## Calculated maximum atomic spin moment and formation energy of crystals of space group P4/mbm

This page collects maximum atomic spin moment and formation energy for 16 crystals of space group P4/mbm. All values come from PBE calculations in VASP 6.6.1.

| crystal | max. spin moment of an atom (μB) | formation energy (eV/atom) |
|---|---|---|
| TiMn2Ir5B2 | 3.92 | -0.358 |
| Lu2MnAg5B2 | 3.84 | 0.203 |
| Mg2MnPt5B2 | 3.73 | -0.506 |
| Hf2FeRh5B2 | 3.06 | -0.691 |
| Ta2CrCo5B2 | 2.23 | -0.340 |
| Zr2VIn2 | 2.23 | 0.006 |
| MnW2C2 | 1.70 | 0.340 |
| Sr2NiTeO6 | 0.40 | -1.777 |
| Ta3Fe5B2 | 0.34 | -0.445 |
| Ta3Co5B2 | 0.01 | -0.391 |
| V3Ir5C2 | 0.00 | 0.136 |
| Nb3Co4IrB2 | 0.00 | -0.295 |
| CrMo2C2 | 0.00 | 0.197 |
| GaNi2Ge4 | 0.00 | 0.086 |
| La7Fe2Pb | 0.00 | -0.057 |
| Y2Ni2Pd | 0.00 | -0.561 |

- The formation energy ranges from -1.777 eV/atom for Sr2NiTeO6 to 0.340 eV/atom for MnW2C2.
- The formation energy does not follow the maximum atomic spin moment in any clear way here.
- A mean formation energy of 0.224 eV/atom holds for the 3 crystals that contain carbon, against -0.394 eV/atom for the remaining ones.